Calculations with PBE in VASP give the formation energy, density and volume per atom listed below for 8 crystals of space group Pmm2.

```
crystal       formation energy (eV/atom)  density (g/cm³)  volume per atom (Å³)
SiSn                               0.149              4.4                27.578
TiTa2NbSi8                        −0.373              6.7                14.933
In2Au2SbAs2P                       0.033              7.1                27.178
ZrHfH2                            −0.410              8.8                12.782
NbNi6Mo                           −0.212              9.3                12.122
Hf3NbO8                           −3.203              9.4                11.129
Fe2Ni6Pd3Pt                       −0.048             10.7                12.692
RhIr5                              0.062             20.3                14.493
```

The volume per atom is largest for SiSn, at 27.578 Å³, and smallest for Hf3NbO8, at 11.129 Å³. In most cases, the crystals with a higher formation energy are also those with a larger volume per atom. An exception is found in NbNi6Mo and ZrHfH2: although the formation energy of NbNi6Mo is higher (−0.212 eV/atom against −0.410 eV/atom), its volume per atom is smaller than that of ZrHfH2 (12.122 Å³ against 12.782 Å³). The mean volume per atom is 12.728 Å³ for the 3 crystals that contain niobium and 18.945 Å³ for the others. Since PBE generally gives slightly larger volumes than those measured, the calculated densities are slightly low.